The table gives outward shift of the neighbours, maximum shift of a host atom and defect formation energy for 13 strontium vacancies in crystals that contain oxygen, calculated with PET-OMat-S in UPET.

| crystal | crystal structure | defect | mean outward shift of neighbours (Å) | max. shift of a host atom (Å) | defect formation energy (eV) |
|---|---|---|---|---|---|
| Ba3Sr3GaBiO2 | P-4m2 | Sr vacancy (12-fold site), cell of 29 atoms | 0.29 | 0.658 | 0.22 |
| Sr2TaInO6 | C2/m | Sr vacancy, cell of 29 atoms | 0.28 | 0.314 | 8.51 |
| Sr5CdO6 | Pmmm | Sr vacancy (site 1 of 3), cell of 23 atoms | 0.16 | 0.235 | 7.70 |
| Sr3LiSbO6 | R-3c | Sr vacancy, cell of 43 atoms | 0.15 | 0.538 | 7.78 |
| Sr2TiO4 | Fmmm | Sr vacancy, −2% biaxial strain in the (110) plane, cell of 34 atoms | 0.12 | 0.242 | 7.63 |
| SrLaGaO4 | Imm2 | Sr vacancy, −1.5% biaxial strain in the (100) plane, cell of 34 atoms | 0.09 | 0.295 | 7.55 |
| BaSrZrHfO6 | P4/mmm | Sr vacancy (site 1 of 2), cell of 39 atoms | 0.09 | 0.132 | 7.80 |
| BaSr2Hf3O9 | P4/mmm | Sr vacancy, cell of 29 atoms | 0.08 | 0.143 | 8.03 |
| SrTiO3 | cubic perovskite | Sr vacancy, cell of 34 atoms | 0.07 | 0.083 | 8.12 |
| SrCaCu2O4 | I4/mmm | Sr vacancy, cell of 31 atoms | 0.07 | 0.262 | 6.89 |
| Sr3NbAl2O9 | P-3m1 | Sr vacancy (site 2 of 2), cell of 44 atoms | 0.06 | 0.098 | 8.40 |
| BaSr2P2O8 | R-3m | Sr vacancy, cell of 25 atoms | 0.05 | 0.378 | 8.97 |
| SrPd3O4 | Pm-3n | Sr vacancy, cell of 31 atoms | 0.03 | 0.058 | 6.38 |

In this set, the defect formation energy does not follow the outward shift of the neighbours in any clear way. The Sr vacancy in BaSr2P2O8 has the highest defect formation energy in the table, at 8.97 eV, and the Sr vacancy in Ba3Sr3GaBiO2 the lowest, at 0.22 eV.